### Comparing crystals of two elements by elastic constant C12, elastic constant C44, elastic constant C11 and shear modulus

Here we collect 13 crystals of two elements and their elastic constant C12, elastic constant C44, elastic constant C11 and shear modulus. Every value was calculated with LAK, using VASP.

```
crystal    structure  C12 (GPa)  C44 (GPa)  C11 (GPa)  shear modulus (GPa)
AlNi       CsCl type        147        142     243.99                 92.2
FeSi           P2_13        139        178     450.33                168.8
NiO        rock salt        132         92     424.91                111.2
TaC        rock salt        131        189     730.46                227.7
MgO        rock salt         99        163     316.47                138.5
ZrO2        fluorite         95         64     546.77                109.5
WO3        ReO3 type         57         72     658.44                133.5
Mg3Pd     Cu3Au type         56         58      74.38                 28.2
InP         wurtzite         54         24     104.40                 28.9
CdS      zinc blende         53         21      68.56                 14.2
LaP        rock salt         33         39     159.21                 47.5
Si3Ge          P-4m2         24         83     191.64                 70.2
NaBr       rock salt         15         18      75.40                 22.3
```

There is a rough trend that the shear modulus is higher where the elastic constant C11 is higher. ZrO2 and MgO go the other way. Although the elastic constant C11 of ZrO2 (546.77 GPa) is higher than that of MgO (316.47 GPa), the shear modulus of ZrO2 (109.5 GPa) is lower than that of MgO (138.5 GPa). WO3 and FeSi also go against the trend: the elastic constant C11 of WO3 is higher (658.44 GPa against 450.33 GPa), yet its shear modulus is lower (133.5 GPa against 168.8 GPa).